Distance to the site's neighbours and change in volume per atom of point defects in crystals that contain calcium, calculated values

The table below lists the distance to the site's neighbours and change in volume per atom of 9 point defects in crystals that contain calcium. I calculated all values with PBE in VASP 6.6.1.

```
crystal   crystal structure                                           defect  mean distance to neighbours (Å)  change in volume (%)
CaY2Se4              spinel                       Hf-doped, cell of 28 atoms                             2.73                 −1.85
CaMg7Si4              P-43m                       Al-doped, cell of 24 atoms                             2.68                 −1.02
Ca3SbAs                Pmm2  8.33% La, −1% biaxial strain in the (001) plane                             3.33                  0.39
Ca2Sn                  Pnma                       Sr-doped, cell of 24 atoms                             3.28                  0.49
CaGa2As2               R-3m                       Cd-doped, cell of 35 atoms                             2.66                  0.91
CaLiIrH6              F-43m                       Cd-doped, cell of 36 atoms                             2.62                  0.97
CaCuP              P6_3/mmc                       Mg-doped, cell of 24 atoms                             2.43                  2.63
CaCdF4                 R-3m                       Al-doped, cell of 24 atoms                             2.22                  2.69
CaHClO               P6_3mc                                            25% P                             1.42                 13.26
```

Crystals with a larger change in volume per atom mostly have a smaller distance to the site's neighbours. One counterexample is Ca3SbAs with 8.33% La compared with Hf-doped CaY2Se4. Its change in volume per atom is larger (0.39 % versus −1.85 %), while its distance to the site's neighbours is larger (3.33 Å versus 2.73 Å).